**Table of band gap, maximum atomic spin moment and mean nearest-neighbour distance for films with (11-20) faces**

What follows is a table of band gap, maximum atomic spin moment and mean nearest-neighbour distance for 7 films with (11-20) faces, computed with PBE in VASP 6.6.1.

| crystal | crystal structure | film | band gap (eV) | max. spin moment of an atom (μB) | mean nearest-neighbour distance (Å) |
|---|---|---|---|---|---|
| MnFeSe2(11-20) | P-3m1 | 5.7 Å | 0.0 | 3.772 | 2.40 |
| FeNi(11-20) | R-3m | 6.3 Å | 0.0 | 2.956 | 2.43 |
| CoNiPd(11-20) | P3m1 | 5.3 Å | 0.0 | 2.004 | 2.42 |
| CoAg(11-20) | WC type | 5.4 Å | 0.0 | 1.825 | 2.46 |
| NiPt(11-20) | WC type | 8.2 Å | 0.0 | 0.907 | 2.51 |
| Ni2Pd(11-20) | – | 8 Å, Pd at the surface | 0.0 | 0.803 | 2.46 |
| Ni(11-20) | – | 8 Å, Ni at the surface | 0.0 | 0.771 | 2.38 |

If you sort the crystals by maximum atomic spin moment, the mean nearest-neighbour distance jumps around without any clear trend. The mean nearest-neighbour distance ranges from 2.38 Å for Ni(11-20) up to 2.51 Å for NiPt(11-20).